Calculated elastic constant C33, density of states near the Fermi level and volume per atom of crystals of two elements

The table lists the elastic constant C33, density of states near the Fermi level and volume per atom of 9 crystals of two elements, calculated with PBE in CP2K 2026.2. The mean atomic mass is not a calculated result but follows from the chemical formula.

| crystal | structure | C33 (GPa) | mean atomic mass (u) | DOS within 0.2 eV of the Fermi level (states/eV per atom) | volume per atom (Å³) |
|---|---|---|---|---|---|
| CaSi2 | P6/mmm | 84 | 32.1 | 0.5 | 20.5 |
| TlCd3 | R-3m | 41 | 135.4 | 0.3 | 25.5 |
| TaAl | P4/mmm | 218 | 104.0 | 0.4 | 16.7 |
| WPb2 | P6_422 | 178 | 199.4 | 0.7 | 22.8 |
| AlNi | CsCl type | 207 | 42.8 | 0.4 | 12.1 |
| WC | WC type | 972 | 97.9 | 0.1 | 10.4 |
| YB2 | P6/mmm | 338 | 36.8 | 0.3 | 12.1 |
| Al3Mo | I4/mmm | 253 | 44.2 | 0.8 | 15.2 |
| Ge3Pb | P-6m2 | 92 | 106.3 | 0.2 | 28.6 |

Crystals with a higher elastic constant C33 tend to have a smaller volume per atom. Compared with AlNi, Al3Mo has a higher elastic constant C33 (253 GPa versus 207 GPa) and yet a larger volume per atom (15.2 Å³ versus 12.1 Å³). Of all entries, WC has the highest elastic constant C33, at 972 GPa, and TlCd3 the lowest elastic constant C33, at 41 GPa. Volumes from PBE tend to be slightly above measured values, which makes the densities slightly too low.